This table covers 11 crystals that contain silver. The columns give density of states near the Fermi level and Fermi velocity, calculated with PBE using GPAW. The geometries used here were relaxed with PBEsol first. The mean atomic mass comes directly from the formula, not from the calculations.

| crystal | DOS within 0.2 eV of the Fermi level (states/eV per atom) | mean atomic mass (u) | mean Fermi velocity (×10⁵ m/s) |
|---|---|---|---|
| Li2AlAg (F-43m) | 0.319 | 37.18 | 10.06 |
| Ti2Ag (I4/mmm) | 0.697 | 67.87 | 3.39 |
| Nb2CuAg (P4mm) | 0.871 | 89.31 | 3.51 |
| NbAg (WC type) | 0.806 | 100.39 | 5.50 |
| Ni2AgAu (Pmm2) | 1.149 | 105.56 | 2.43 |
| AgSbTe2 (R-3m) | 0.263 | 121.21 | 7.04 |
| Ag2AuSn (F-43m) | 0.236 | 132.85 | 10.33 |
| InAgAu2 (P-6m2) | 0.287 | 154.16 | 10.39 |
| AgAu2Sn (P-6m2) | 0.506 | 155.13 | 7.66 |
| AgAuPt2 (Pmm2) | 0.462 | 173.75 | 7.02 |
| AgAu2Bi (P-6m2) | 0.413 | 177.70 | 8.61 |

Sorting by the Fermi velocity roughly sorts the crystals by the density of states near the Fermi level in reverse. The tendency does not hold for Li2AlAg and AgSbTe2. Li2AlAg has a higher Fermi velocity (10.06 ×10⁵ m/s vs. 7.04 ×10⁵ m/s). Its density of states near the Fermi level is nonetheless higher (0.319 states/eV per atom vs. 0.263 states/eV per atom). Ni2AgAu has the highest density of states near the Fermi level in the table, at 1.149 states/eV per atom. Ag2AuSn has the lowest, at 0.236 states/eV per atom.